# Minimum direct gaps of crystals with the zinc-blende structure

Using VASP, the minimum direct gaps of the 8 crystals with the zinc-blende structure collected in this table were computed with PBEsol0. Before these calculations, the structures had been relaxed with PBEsol. Unlike the other columns, the mean atomic mass comes from the formula alone, not from the calculations.

| crystal | mean atomic mass (u) | minimum direct gap (eV) |
|---|---|---|
| InAs | 94.9 | 1.048 |
| BP | 20.9 | 5.039 |
| InP | 72.9 | 1.983 |
| AlP | 29.0 | 4.780 |
| GaAs | 72.3 | 2.062 |
| GaP | 50.3 | 3.454 |
| CdO | 64.2 | 1.586 |
| AlAs | 51.0 | 3.528 |

Of all entries, InAs has the smallest minimum direct gap at 1.048 eV, whereas BP reaches 5.039 eV, the largest minimum direct gap listed. In most cases, a higher mean atomic mass goes together with a smaller minimum direct gap. This does not hold for InP compared with CdO. With a higher mean atomic mass, 72.9 u versus 64.2 u, InP nonetheless has a larger minimum direct gap, 1.983 eV versus 1.586 eV. The series BP 5.039 eV, AlP 4.780 eV, GaP 3.454 eV, InP 1.983 eV shows a steady fall of the minimum direct gap as one element is exchanged for those below it in its group. Splitting the table into the 4 crystals that contain phosphorus and the rest gives mean values of minimum direct gap of 3.814 eV and 2.056 eV, respectively.